The mean nearest-neighbour distance and density given here for 14 crystals of space group P3m1 came from CHGNet 0.3.0 calculations run in the chgnet package. Mean atomic masses were taken from the formulas, not from the calculations.

| crystal | mean atomic mass (u) | mean nearest-neighbour distance (Å) | density (g/cm³) |
|---|---|---|---|
| ZrVCN | 42.0 | 2.160 | 6.4 |
| AlIn3SbAs3 | 89.7 | 2.640 | 5.1 |
| MgCdS2 | 50.2 | 2.505 | 3.4 |
| CdSnS2 | 73.8 | 2.634 | 4.3 |
| AlInP2 | 50.9 | 2.424 | 3.7 |
| InCuAu2Sn | 138.2 | 2.709 | 10.9 |
| Al2Ga4P3N3 | 39.0 | 2.098 | 4.2 |
| Cd2Hg2SeS3 | 100.1 | 2.590 | 6.0 |
| Ga2InAs2P | 72.5 | 2.456 | 4.9 |
| Zn2BeTeSe2 | 70.9 | 2.379 | 5.1 |
| CdHgS2 | 94.3 | 2.580 | 5.9 |
| Y2AlInN4 | 47.0 | 2.103 | 4.9 |
| Ti2TaWN4 | 64.6 | 2.173 | 10.5 |
| AlIn4BN6 | 48.4 | 1.965 | 6.0 |

A higher mean atomic mass tended to go with a larger mean nearest-neighbour distance in this table. An example that did not follow was Zn2BeTeSe2 against MgCdS2. The mean atomic mass was 70.9 u for Zn2BeTeSe2 and 50.2 u for MgCdS2, yet the mean nearest-neighbour distance of Zn2BeTeSe2 (2.379 Å) was smaller than that of MgCdS2 (2.505 Å). InCuAu2Sn came out with the largest mean nearest-neighbour distance (2.709 Å), while AlIn4BN6 had the smallest (1.965 Å).